For 16 crystals that contain sulfur, the formation energy and band gap were calculated with PBE using GPAW. The values are given below.

| crystal | structure | formation energy (eV/atom) | band gap (eV) |
|---|---|---|---|
| Mg3Sn3Se2S4 | P2/m | -0.79 | 0.00 |
| TiSnSe2S2 | Cm | -0.73 | 0.00 |
| Sc2AgS4 | I4/mmm | -0.76 | 0.00 |
| BaSnSO2 | P4/mmm | -1.59 | 0.00 |
| Hf3Bi2S3 | P-62m | -0.80 | 0.00 |
| TlFe3S3 | P6_3/m | -0.37 | 0.00 |
| Fe2SeS | P2_1/m | -0.16 | 0.00 |
| GaIn3S6 | R3 | -0.53 | 0.19 |
| Hf3TiS8 | P-4m2 | -1.21 | 0.37 |
| MgMnSO | Cm | -1.32 | 0.40 |
| MgPb2Se2S | P-3m1 | -0.76 | 0.58 |
| WS3 | P2_1/c | -0.35 | 0.85 |
| ZnPbSeS | R3m | -0.51 | 1.03 |
| Zn4CdSe2S3 | Cm | -0.74 | 1.32 |
| Li6La2SeC2S | Cm | -0.60 | 1.67 |
| Hf2Si2SO7 | Cm | -2.71 | 3.36 |

The values of band gap show no clear dependence on formation energy here. Averaged over the 3 crystals that contain oxygen, the formation energy comes to -1.87 eV/atom, while the other crystals give a mean of -0.64 eV/atom. In terms of formation energy, Fe2SeS comes out on top with -0.16 eV/atom, and Hf2Si2SO7 at the bottom with -2.71 eV/atom.